For 6 crystals with the antifluorite structure, the Debye temperature, lattice parameter a and density were calculated with WC using GPAW, and the results are given below.

```
crystal,elastic Debye temperature (K),a (Å),density (g/cm³)
Mg2Sn,314.4,6.74,3.629
Mg2C,791.3,5.43,2.518
Mg2Ge,440.5,6.37,3.110
Mg2Si,568.8,6.33,2.007
Mg2Pb,234.5,6.82,5.345
Be2C,1662.5,4.33,2.449
```

Without exception, ranking the crystals by lattice parameter a reverses their ranking by Debye temperature. For Mg2C 791.3 K, Mg2Si 568.8 K, Mg2Ge 440.5 K, Mg2Sn 314.4 K, Mg2Pb 234.5 K, one element goes down its group from crystal to crystal, and each step lowers the Debye temperature. The Debye temperature of Be2C, 1662.5 K, is the highest value in the table, and that of Mg2Pb, 234.5 K, is the lowest.